The calculations cover 10 crystals that contain titanium. They were run with optB88-vdW in CP2K 2026.2. The table collects the resulting density, minimum direct gap and mean nearest-neighbour distance. Unlike the other columns, the mean atomic mass is not computed. It is taken from the formula.

| crystal | structure | density (g/cm³) | minimum direct gap (eV) | mean nearest-neighbour distance (Å) | mean atomic mass (u) |
|---|---|---|---|---|---|
| TiCl4 | C2/c | 2.6 | 2.333 | 2.2661 | 37.93 |
| TiCl4 | P2/c | 2.6 | 2.333 | 2.2586 | 37.93 |
| TiO2 | I4_1/amd | 3.8 | 2.373 | 1.9452 | 26.62 |
| TiGe | zinc blende | 4.0 | 0.265 | 2.5350 | 60.25 |
| ZrHfTi2S8 | P3m1 | 4.1 | 0.416 | 2.5029 | 51.83 |
| TiO2 | P4_2/nmc | 4.4 | 2.470 | 1.8984 | 26.62 |
| SrCaTi2O6 | I-42m | 4.5 | 2.150 | 2.0792 | 31.94 |
| BaTiO3 | P4mm | 5.8 | 2.267 | 2.1008 | 46.64 |
| HfTiO4 | R-3m | 8.0 | 1.841 | 2.1046 | 48.39 |
| Hf3TiO8 | Immm | 8.2 | 2.481 | 2.0203 | 59.28 |

Crystals with a larger minimum direct gap mostly have a smaller mean nearest-neighbour distance. This is a tendency, not a strict rule. One exception is TiCl4 (C2/c) against SrCaTi2O6. TiCl4 (C2/c) has the larger minimum direct gap (2.333 eV against 2.150 eV). Yet its mean nearest-neighbour distance is larger: 2.2661 Å against 2.0792 Å. The range of the mean nearest-neighbour distance runs from 1.8984 Å for TiO2 (P4_2/nmc) to 2.5350 Å for TiGe.